## Calculated Sommerfeld coefficients of crystals of space group Fm-3m

Below are Sommerfeld coefficients of 15 crystals of space group Fm-3m, calculated with PBEsol+DMFT using w2dynamics 1.1.5 on the bands of Quantum ESPRESSO 7.5. Geometries come from a prior relaxation with r2SCAN. The DMFT results are for the paramagnetic state at 600 K. The column of mean atomic mass is taken from the formulas alone.

```
crystal    mean atomic mass (u)  Sommerfeld coefficient γ (mJ/(K²·mol of atoms))
Ba2FeBiO6                 63.55                                            0.390
Pd3Sn                    109.49                                            0.877
KBaV2O6                   37.43                                            0.930
Ba2HfNbO6                 64.21                                            1.088
Pd7W                     116.10                                            1.201
W3Mo                     161.87                                            1.225
HfNbIr6                  178.09                                            1.272
Ta3Ru                    160.98                                            1.352
WMo3                     117.92                                            1.676
TiW3                     149.85                                            1.977
In2Ni6C                   65.98                                            2.215
AlPd7                     96.49                                            2.981
Ba2WMoO6                  65.04                                            4.397
Fe7Co                     56.23                                           20.149
Fe7Cu                     56.81                                           30.745
```

The Sommerfeld coefficient and the mean atomic mass of these crystals vary independently, as far as the table shows. The 3 crystals that contain iron have a mean Sommerfeld coefficient of 17.095 mJ/(K²·mol of atoms), the others one of 1.766 mJ/(K²·mol of atoms). The largest Sommerfeld coefficient in the table belongs to Fe7Cu, at 30.745 mJ/(K²·mol of atoms), and the smallest to Ba2FeBiO6, at 0.390 mJ/(K²·mol of atoms).